This step of the workflow collects the Young's modulus and bulk modulus of 10 crystals that contain zirconium, each calculated with PET-MAD-S 1.6+D3(BJ) using UPET.

| crystal | Young's modulus (GPa) | bulk modulus (GPa) |
|---|---|---|
| ZrZn4SiGeSnN8 (P1) | 205.32 | 168.47 |
| ZrSiC2 (R3m) | 159.86 | 159.12 |
| NaLiZrMoO6 (R3) | 129.43 | 94.57 |
| ZrS3 (P2_1/m) | 63.45 | 38.08 |
| ZrTiS6 (Pm) | 63.28 | 39.47 |
| ZrHf3Se8 (P-1) | 54.77 | 32.83 |
| ZrHfSe2S2 (P3m1) | 54.39 | 34.37 |
| ZrSiO4 (F-43m) | 50.33 | 106.46 |
| ZrSn3Se7S (Cm) | 48.04 | 34.53 |
| ZrHfBr4Cl4 (P2) | 18.34 | 11.96 |

In this table, a higher Young's modulus mostly goes along with a higher bulk modulus. One exception is ZrS3 compared with ZrSiO4: its Young's modulus is higher, 63.45 GPa against 50.33 GPa, but its bulk modulus of 38.08 GPa is lower than the 106.46 GPa of ZrSiO4. If only the 3 crystals that contain silicon are considered, the mean bulk modulus is 144.68 GPa. The remaining crystals give a mean of 40.83 GPa. The highest bulk modulus in the table belongs to ZrZn4SiGeSnN8 (168.47 GPa), and the lowest to ZrHfBr4Cl4 (11.96 GPa).